In this section we look at 15 crystals that contain zirconium, whose minimum direct gaps were calculated with rev-vdW-DF2 in CP2K and are given in the table below. The crystal structures used here had been relaxed beforehand with r2SCAN. The mean atomic mass listed in the table follows from the formula of each crystal and does not depend on the calculations.

| crystal | minimum direct gap (eV) | mean atomic mass (u) |
|---|---|---|
| Zr2SiGeO8 (I-4m2) | 5.01 | 34.26 |
| ZrAl2O5 (Cmcm) | 4.99 | 28.15 |
| NaLaZr2O6 (Pmma) | 3.61 | 44.03 |
| Zr2HfTiO8 (I-42m) | 3.56 | 44.73 |
| Zr3HfO8 (P4/mmm) | 3.48 | 48.35 |
| Zr2HfTiO8 (C222) | 2.91 | 44.73 |
| Sr2ZrTiO6 (I4/m) | 2.65 | 41.03 |
| ZrZnAl2N4 (Pm) | 2.53 | 33.32 |
| Zr3Si3N8 (R3) | 2.42 | 33.57 |
| Ba2ZrTiO6 (Fm-3m) | 2.29 | 50.97 |
| ZrTiPb2O6 (Pmm2) | 2.25 | 64.95 |
| ZrTiSn2O6 (Pmm2) | 1.55 | 47.25 |
| ZrSe2 (Pca2_1) | 0.81 | 83.06 |
| ZrC (P6_3mc) | 0.69 | 51.62 |
| ZrGeTe4 (Cmc2_1) | 0.48 | 112.38 |

The table suggests that the mean atomic mass generally runs against the minimum direct gap: crystals whose minimum direct gap is larger mostly have a mean atomic mass that is lower. Zr2HfTiO8 (I-42m) is one case that doesn't fit. Its minimum direct gap of 3.56 eV is larger than the 2.42 eV of Zr3Si3N8. Its mean atomic mass of 44.73 u is higher than the 33.57 u of Zr3Si3N8. The minimum direct gap is largest for Zr2SiGeO8, where it reaches 5.01 eV, and smallest for ZrGeTe4, where it comes to 0.48 eV.

Calculations of this type leave open whether all the crystals listed can be made, and some of them have so far existed only on paper.